Point defects in crystals that contain chromium: change in volume per atom, density of states near the Fermi level, maximum atomic spin moment and distance to the site's neighbours

The table below gives the calculated change in volume per atom, density of states near the Fermi level, maximum atomic spin moment and distance to the site's neighbours of 7 point defects in crystals that contain chromium, obtained with PBE in GPAW.

| crystal | crystal structure | defect | change in volume (%) | DOS within 0.4 eV of the Fermi level (states/eV per atom) | max. spin moment of an atom (μB) | mean distance to neighbours (Å) |
|---|---|---|---|---|---|---|
| MnCrTl2Cl6 | P4/mmm | 8.33% O | -3.9 | 0.2 | 4.333 | 1.8478 |
| Cr2Se3 | R-3 | 25% Sn | 10.2 | 0.3 | 2.821 | 2.7830 |
| Cr2CuSe4 | spinel | In-doped, cell of 28 atoms | 4.0 | 0.3 | 2.744 | 2.5889 |
| Ti2CrN3 | P-3m1 | 25% W | 1.3 | 0.5 | 2.284 | 2.1709 |
| LaCrGe3 | P6_3/mmc | 16.7% Ni | 0.3 | 0.4 | 1.755 | 2.4930 |
| Ti3Cr3Al2C4 | P3m1 | 16.7% Nb | 1.0 | 0.6 | 1.433 | 2.2259 |
| TiCrB | P-62m | 11.1% Cl | 2.0 | 0.7 | 1.098 | 2.3515 |

Crystals with a larger change in volume per atom tend to have a larger distance to the site's neighbours as well. One exception is Ti2CrN3 with 25% W, whose change in volume per atom of 1.3 % is larger than the 0.3 % of LaCrGe3 with 16.7% Ni, whilst its distance to the site's neighbours, 2.1709 Å, is smaller than 2.4930 Å. The change in volume per atom ranges from -3.9 % for MnCrTl2Cl6 with 8.33% O to 10.2 % for Cr2Se3 with 25% Sn.